Each row of the table below is one of 10 crystals that contain lead. The columns give the effective electron mass and volume per atom, which we calculated with MS2 in GPAW.

| crystal | electron mass (mₑ) | volume per atom (Å³) |
|---|---|---|
| PbTe (rock salt) | 0.1 | 33.299 |
| TlPbI3 (cubic perovskite) | 0.2 | 48.504 |
| NaPbI3 (cubic perovskite) | 0.2 | 48.659 |
| RbPbI3 (cubic perovskite) | 0.2 | 49.329 |
| CsPbI3 (cubic perovskite) | 0.2 | 49.757 |
| HfPbN2 (P4/nmm) | 0.2 | 15.883 |
| PbZrO3 (cubic perovskite) | 0.3 | 14.248 |
| HfPbO3 (cubic perovskite) | 0.3 | 14.043 |
| SnPbO3 (cubic perovskite) | 0.3 | 13.453 |
| Cd2PbSe3 (I-4m2) | 0.3 | 31.803 |

Of all the crystals, CsPbI3 had the largest volume per atom (49.757 Å³), while SnPbO3 had the smallest (13.453 Å³). Next we compared the effective electron mass with the volume per atom. Crystals with a larger effective electron mass mostly had a smaller volume per atom, though not in every case.

Not all crystals followed this. Compared with PbTe, RbPbI3 had a larger effective electron mass, 0.2 mₑ against 0.1 mₑ, and still a larger volume per atom, 49.329 Å³ against 33.299 Å³. We split the table into two groups. The 4 crystals that contain iodine had a mean volume per atom of 49.062 Å³, and the rest had a mean of 20.455 Å³.